This entry records the volume per atom, formation energy and density of 12 crystals of space group P3m1 that contain phosphorus. The values came from PET-MAD-S 1.6 calculations run in UPET. Mean atomic masses were taken from the formulas, not from the calculations.

```
crystal    volume per atom (Å³)  mean atomic mass (u)  formation energy (eV/atom)  density (g/cm³)
Al6AsP5                    20.9                    33                       -0.71            2.592
Al5In3P8                   22.4                    45                       -0.57            3.365
Al5GaP2N4                  13.2                    27                       -0.97            3.371
Mg2PI                      25.2                    52                       -0.98            3.406
InB2P3                     16.1                    38                       -0.09            3.949
AlIn3AsP3                  25.0                    67                       -0.43            4.478
Ga2AsP                     21.5                    61                       -0.47            4.741
Ga2SbP                     24.4                    73                       -0.28            4.962
In4Sb2AsP                  30.9                   101                       -0.26            5.439
GaIn2BiP2                  27.6                    95                       -0.24            5.719
Ru2Mo2P3C                  13.1                    62                       -0.22            7.893
MgHg2AsP                   22.0                   106                        0.02            8.018
```

The density was highest for MgHg2AsP (8.018 g/cm³) and lowest for Al6AsP5 (2.592 g/cm³). In most cases, a crystal with a higher mean atomic mass also showed a higher density.

Against this tendency, the density of Ga2SbP (4.962 g/cm³) was lower than that of Ru2Mo2P3C (7.893 g/cm³), even though Ga2SbP had the higher mean atomic mass (73 u against 62 u). Density is mean atomic mass divided by volume per atom. The atoms of Ga2SbP were heavier than those of Ru2Mo2P3C, but they also occupied more space, 24.4 Å³ against 13.1 Å³. The larger volume made Ga2SbP the less dense crystal. The density of Ga2AsP (4.741 g/cm³) differed clearly from that of Ru2Mo2P3C (7.893 g/cm³), even though their mean atomic mass was nearly equal (61 u and 62 u).